# Calculated volume per atom and formation energy of crystals that contain lanthanum

The following table gives the volume per atom and formation energy of 13 crystals that contain lanthanum, as calculated with LDA in CP2K. Unlike the other columns, the mean atomic mass was derived from the formula of each crystal rather than calculated. Calculations with LDA generally underestimate volumes slightly, and the densities they give are correspondingly a little high.

| crystal | structure | volume per atom (Å³) | formation energy (eV/atom) | mean atomic mass (u) |
|---|---|---|---|---|
| LaYAl2O6 | R32 | 10.186 | -3.6644 | 37.78 |
| LaYV2O8 | I-4m2 | 13.689 | -3.2873 | 38.14 |
| LaMgScO4 | I4mm | 11.864 | -3.1972 | 38.88 |
| LaYI2O2 | Imma | 23.835 | -3.1469 | 85.60 |
| LaInO3 | Pnma | 13.749 | -2.7593 | 60.35 |
| La2ZnSnO6 | R-3 | 12.583 | -2.7402 | 55.79 |
| LaSc2S4I | P4/mmm | 29.050 | -1.9559 | 60.50 |
| La3InO | Pm-3m | 25.016 | -1.5607 | 109.51 |
| LaBi | rock salt | 34.519 | -1.1280 | 173.94 |
| LaYTe6 | Amm2 | 30.002 | -1.0353 | 124.18 |
| LaNi2Cu3 | Cmmm | 14.109 | -0.1948 | 74.49 |
| LaNiCu4 | Cmmm | 14.470 | -0.1593 | 75.30 |
| CsLaSi4 | C222_1 | 23.475 | -0.1461 | 64.03 |

The formation energy was highest for CsLaSi4, at -0.1461 eV/atom, and lowest for LaYAl2O6, at -3.6644 eV/atom. A tendency was apparent for the formation energy to be higher in crystals whose mean atomic mass was higher.

This did not hold for La3InO and CsLaSi4. The mean atomic mass of La3InO, 109.51 u, exceeded that of CsLaSi4, 64.03 u, but the formation energy of La3InO was lower, at -1.5607 eV/atom against -0.1461 eV/atom. Another exception involved LaYI2O2 and LaSc2S4I. Although LaYI2O2 had the higher mean atomic mass, at 85.60 u against 60.50 u for LaSc2S4I, its formation energy of -3.1469 eV/atom was lower than the -1.9559 eV/atom found for LaSc2S4I. Averaged over the 7 crystals that contain oxygen, the formation energy was -2.9080 eV/atom, compared with -0.7699 eV/atom for the remaining crystals.